Minimum direct gaps of crystals of three elements

For 15 crystals of three elements, the minimum direct gaps were calculated with LDA using CP2K. The values are given below. Geometries were taken from a previous relaxation with r2SCAN+D3(BJ). The column with the mean atomic mass is derived from the formula, not from the calculated results.

```
crystal   structure  minimum direct gap (eV)  mean atomic mass (u)
Sb4Se3S3     P2_1/m                      0.8                    82
CdH6C2       P2_1/c                      3.7                    16
Sn3Se5S          Cm                      0.6                    87
MgIn2S4      P6_3mc                      0.5                    55
AlB7N8           Cm                      2.1                    13
B2AsN          Amm2                      0.8                    28
ScHO2          R-3m                      4.3                    19
Ge2H2O3         R-3                      4.6                    28
H8SeC9       P2_1/c                      2.5                    11
ScSiSe3         R-3                      1.3                    62
MoTe4Br         P-1                      0.8                   114
B4PN3          R-3m                      2.7                    15
GeBiTe3       P-31m                      0.2                   133
Te6H2C7         P-1                      0.5                    57
ZrBrN          Pmmn                      1.7                    62
```

A higher mean atomic mass mostly goes together with a smaller minimum direct gap in this table. A counterexample is given by Ge2H2O3 and AlB7N8. Although Ge2H2O3 has the higher mean atomic mass (28 u against 13 u), a larger minimum direct gap is obtained for it (4.6 eV against 2.1 eV). The largest minimum direct gap in the table is found for Ge2H2O3 (4.6 eV), and the smallest minimum direct gap for GeBiTe3 (0.2 eV).